# A table of band gaps for crystals that contain iodine

We calculated the band gaps of 8 crystals that contain iodine using PBE as implemented in CP2K. The table below collects the values. The calculations started from structures that had already been relaxed with r2SCAN. Unlike the other columns, the mean atomic mass required no calculation beyond the formula. As is typical for PBE, the calculated band gaps tended to fall below measured values.

| crystal | structure | mean atomic mass (u) | band gap (eV) |
|---|---|---|---|
| KI | Cmcm | 83.00 | 3.53 |
| Li8I7Cl | Fm-3m | 61.20 | 3.80 |
| AuI | Cmcm | 161.94 | 0.00 |
| Cs2PtI6 | Fm-3m | 135.81 | 0.52 |
| CsI3 | Pnma | 128.40 | 1.82 |
| SrTl2PbI6 | C2/m | 146.50 | 2.39 |
| Li2ICl | P4/mmm | 44.06 | 4.70 |
| LiI | rock salt | 66.92 | 4.28 |

No crystal in the table exceeded the band gap of Li2ICl, which came to 4.70 eV, and none fell below the 0.00 eV of AuI. The band gap and the mean atomic mass tended to move in opposite directions in this table. One exception was SrTl2PbI6 compared with Cs2PtI6. Its band gap was larger, at 2.39 eV versus 0.52 eV, but its mean atomic mass, at 146.50 u, was higher than the 135.81 u of Cs2PtI6. The mean band gap was 4.26 eV for the 3 crystals that contain lithium and 1.65 eV for the remainder.